# Crystals that contain titanium: mean nearest-neighbour distance and density

Calculated with LDA in Quantum ESPRESSO 7.5: mean nearest-neighbour distance and density for 15 crystals that contain titanium. Mean atomic mass is taken from the formula alone.

| crystal | structure | mean nearest-neighbour distance (Å) | mean atomic mass (u) | density (g/cm³) |
|---|---|---|---|---|
| TiH | P4_2/mmc | 1.8339 | 24.4 | 4.3 |
| Ca2TiMnO6 | P4/mmm | 2.0022 | 27.9 | 4.4 |
| Ti3O5 | Cmcm | 1.8997 | 27.9 | 4.2 |
| ZrTi3O8 | C2/m | 1.9456 | 30.2 | 4.7 |
| TiAl2 | Cmmm | 2.6828 | 33.9 | 3.7 |
| TiNbO4 | Cm | 1.8917 | 34.1 | 4.6 |
| TiSi2 | Fddd | 2.5039 | 34.7 | 4.3 |
| ZrTiN2 | P-6m2 | 2.1595 | 41.8 | 6.7 |
| ZrTiS4 | I-4m2 | 2.4080 | 44.6 | 3.6 |
| HfTiMoO6 | P3m1 | 2.0698 | 46.5 | 8.0 |
| HfTiWN3 | P3m1 | 2.1404 | 75.4 | 12.5 |
| TiAlWMo | F-43m | 2.6864 | 88.7 | 9.9 |
| TiAlIrRu | P4mm | 2.5790 | 92.0 | 11.3 |
| TiInAg2 | Heusler | 2.7997 | 94.6 | 9.3 |
| TiAlW2 | Heusler | 2.6811 | 110.6 | 12.4 |

Density is highest for HfTiWN3 (12.5 g/cm³) and lowest for ZrTiS4 (3.6 g/cm³). On the whole, density follows mean atomic mass: the higher the mean atomic mass, the higher the density, with exceptions.

ZrTiS4 and Ca2TiMnO6 go against this: ZrTiS4 has the higher mean atomic mass (44.6 u against 27.9 u) but the lower density (3.6 g/cm³ against 4.4 g/cm³). ZrTiS4 is less dense than Ca2TiMnO6 despite its heavier atoms. They take up more room: 20.370 Å³ per atom against 10.498 Å³. A further exception is TiSi2 versus ZrTi3O8. Despite the higher mean atomic mass of TiSi2, 34.7 u against 30.2 u, its density is lower, 4.3 g/cm³ against 4.7 g/cm³. TiSi2 has the heavier atoms but is less dense than ZrTi3O8, because its atoms take up more room (13.483 Å³ per atom against 10.656 Å³). Mean density: 11.6 g/cm³ for the 3 crystals that contain tungsten, 5.8 g/cm³ for the others.